Results for crystals of four elements: effective hole mass and band gap

We calculated effective hole mass and band gap for 6 crystals of four elements. The method was r2SCAN+rVV10 and the program was VASP. The results are collected in the table below. The crystal structures were relaxed beforehand with PBEsol, a different method from the one used for these values.

| crystal | structure | hole mass (mₑ) | band gap (eV) |
|---|---|---|---|
| ScAl2GaN4 | Cm | 2.1 | 3.535 |
| YV2InO8 | I-4 | 2.3 | 2.417 |
| GaInCdTe4 | I-4 | 0.2 | 1.395 |
| Ba3SrTa2O9 | P-3m1 | 1.6 | 3.904 |
| LuScAl2O6 | P4/mmm | 0.7 | 2.172 |
| Y2ScGaN4 | R3m | 0.6 | 0.947 |

Ba3SrTa2O9 has the largest band gap in the table, 3.904 eV. At the other end, Y2ScGaN4 has the smallest band gap, 0.947 eV. Compare the columns for effective hole mass and band gap. Where the effective hole mass is larger, the band gap is mostly larger too. Not every pair fits. Compare YV2InO8 (effective hole mass 2.3 mₑ, band gap 2.417 eV) with Ba3SrTa2O9 (effective hole mass 1.6 mₑ, band gap 3.904 eV). The effective hole mass is larger for YV2InO8, and yet the band gap is smaller.